Below are degree of spin polarisation near the Fermi level, maximum atomic spin moment and density of states near the Fermi level of 11 crystals of three elements. All values come from PBEsol calculations in Quantum ESPRESSO. The crystal structures were relaxed beforehand with PBE.

| crystal | degree of spin polarisation (%) | max. spin moment of an atom (μB) | DOS within 0.2 eV of the Fermi level (states/eV per atom) |
|---|---|---|---|
| Mn3Zn2Tl (P4/mmm) | 43.3 | 3.5 | 0.68 |
| Co2Pt4Ge3 (Amm2) | 42.6 | 0.8 | 0.68 |
| CrRuN2 (P3m1) | 11.5 | 1.5 | 0.44 |
| TlCo2S2 (I4/mmm) | 32.5 | 0.8 | 0.64 |
| KFe2As2 (I4/mmm) | 65.8 | 0.9 | 0.86 |
| MnAl2Co (P4/mmm) | 6.7 | 2.3 | 0.44 |
| MnInNi2 (Heusler) | 34.7 | 3.5 | 0.69 |
| NiAg2O2 (R-3m) | 46.9 | 0.4 | 0.55 |
| CoNiPt (I4mm) | 67.3 | 2.0 | 1.15 |
| TiCoCu2 (Pmmm) | 24.0 | 0.7 | 0.65 |
| Cr2AsP (P-6m2) | 24.8 | 2.1 | 0.67 |

The density of states near the Fermi level and the degree of spin polarisation near the Fermi level largely follow each other: a higher density of states near the Fermi level usually comes with a higher degree of spin polarisation near the Fermi level. MnInNi2 departs from this. Its density of states near the Fermi level is higher than that of NiAg2O2 (0.69 states/eV per atom against 0.55 states/eV per atom), yet its degree of spin polarisation near the Fermi level is lower (34.7 % against 46.9 %).